For 15 crystals that contain strontium, the table gives mean nearest-neighbour distance and density. The values come from PET-OMAD-S calculations run in UPET. Unlike the other columns, the mean atomic mass needs no calculation beyond the formula.

```
crystal     structure  mean nearest-neighbour distance (Å)  mean atomic mass (u)  density (g/cm³)
Sr2MgMoO6        I4/m                                2.061                 39.15              5.3
SrCaCu2P2       P-3m1                                2.572                 52.79              4.6
Sr6GaN5      P6_3/mcm                                2.342                 55.46              4.5
SrHf2SnO6      P4/mmm                                2.215                 65.93              8.0
Sr2IBr2Cl        P3m1                                2.949                 82.90              3.0
Sr2ZnS3          Pnma                                2.537                 56.13              4.1
BaSrCaMoO6      F-43m                                2.149                 45.70              5.3
Sr2IBr3         P-6m2                                2.974                 90.31              3.1
Sr2TiSnO6        I4/m                                2.088                 43.78              5.8
Sr2CaN2        I4/mmm                                2.412                 48.67              3.7
Sr5Bi3       P6_3/mcm                                3.356                133.13              5.9
BaSrTi2O6        I4mm                                2.075                 41.67              5.6
Sr2ZnMoO6        I4/m                                2.059                 43.26              5.9
SrAg           P4/mmm                                3.327                 97.75              5.7
SrCa3Pb12       Im-3m                                3.424                168.39              9.6
```

Crystals with a larger mean nearest-neighbour distance mostly have a higher mean atomic mass as well. The trend does not hold for SrCaCu2P2 and SrHf2SnO6. Although the mean nearest-neighbour distance of SrCaCu2P2 is larger (2.572 Å versus 2.215 Å), its mean atomic mass is lower (52.79 u versus 65.93 u). Mean nearest-neighbour distance ranges from 2.059 Å for Sr2ZnMoO6 up to 3.424 Å for SrCa3Pb12.